For each of 16 point defects in crystals that contain oxygen, the table gives maximum gap near the Fermi level, distance to the site's neighbours and change in volume per atom. The values come from calculations with PBE, carried out in VASP.

| crystal | crystal structure | defect | max. gap near the Fermi level (eV) | mean distance to neighbours (Å) | change in volume (%) |
|---|---|---|---|---|---|
| MgAl2O4 | R3m | N-doped, cell of 28 atoms | 3.2 | 1.9920 | 0.971 |
| SnSiO4 | Cmmm | 12.5% N, +3% biaxial strain in the (010) plane | 0.7 | 2.0811 | 0.741 |
| SiPbB2O6 | R-3 | Li-doped, cell of 40 atoms | 4.7 | 2.4671 | −2.795 |
| Hf2GeO6 | C222 | 4.17% N | 2.7 | 2.0326 | 0.631 |
| Al3GaO6 | R3 | 8.33% Sn | 3.2 | 2.1863 | 4.112 |
| LiSn2SbO6 | R3 | Nb-doped, cell of 30 atoms | 1.2 | 2.0285 | 1.853 |
| SiO2 | rutile | 6.25% N | 3.9 | 1.8169 | 0.821 |
| LiRhO2 | Fd-3m | Co-doped, cell of 32 atoms | 0.3 | 2.1655 | 0.806 |
| MgZnSi2O6 | R3 | 7.14% Ga | 4.1 | 1.9882 | 1.007 |
| ZnO | wurtzite | 5.56% Mg | 0.8 | 1.9860 | −0.119 |
| Na3SbO4 | P2/c | 6.25% N | 0.6 | 2.0381 | 1.181 |
| ZnSnO3 | C2/m | Ta-doped, cell of 30 atoms | 0.8 | 2.0558 | 1.053 |
| BaTiFe2O6 | R3 | Sb-doped, cell of 40 atoms | 0.7 | 2.0472 | 2.025 |
| LuTaO4 | P2/c | Ir-doped, cell of 24 atoms | 2.1 | 1.9988 | −0.475 |
| ZnHgC2O6 | R-3 | Ag-doped, cell of 40 atoms | 1.6 | 2.3974 | −0.605 |
| Ba2YTaO6 | Fm-3m | Sn-doped, cell of 40 atoms | 3.5 | 2.0871 | 0.796 |

- Of all entries, Li-doped SiPbB2O6 has the largest maximum gap near the Fermi level, 4.7 eV, and Co-doped LiRhO2 the smallest maximum gap near the Fermi level, 0.3 eV.
- In this set, the maximum gap near the Fermi level shows no clear dependence on the change in volume per atom.
- For the 4 entries that contain silicon, the mean maximum gap near the Fermi level is 3.4 eV, compared with 1.7 eV for all other entries.